### A table of effective hole mass, mean nearest-neighbour distance, minimum direct gap and effective electron mass for sheets that contain selenium

For 7 sheets that contain selenium, the following table gives the effective hole mass, mean nearest-neighbour distance, minimum direct gap and effective electron mass as calculated with PBEsol in Quantum ESPRESSO 7.5.

| crystal | hole mass (mₑ) | mean nearest-neighbour distance (Å) | minimum direct gap (eV) | electron mass (mₑ) |
|---|---|---|---|---|
| ZrSn2Se3S3 | 0.2 | 2.58 | 0.884 | 0.4 |
| HfSn2Se3S3 | 0.2 | 2.58 | 0.925 | 0.3 |
| GeSn2Se3S3 | 0.3 | 2.51 | 1.057 | 0.3 |
| SnSe2 | 0.3 | 2.71 | 1.092 | 0.3 |
| GeSnBi4Se8 | 0.5 | 2.84 | 0.873 | 0.1 |
| VReSe4 | 1.4 | 2.46 | 1.187 | 0.6 |
| PdSeO3 | 2.2 | 1.78 | 1.389 | 1.9 |

- A larger mean nearest-neighbour distance mostly goes with a smaller effective electron mass in this table, although the trend is not strict.
- Not every crystal fits, though. ZrSn2Se3S3 has a larger mean nearest-neighbour distance than GeSn2Se3S3 (2.58 Å against 2.51 Å), yet a larger effective electron mass (0.4 mₑ against 0.3 mₑ).
- No crystal here goes above the effective electron mass of PdSeO3, which is 1.9 mₑ, or below that of GeSnBi4Se8, which is 0.1 mₑ.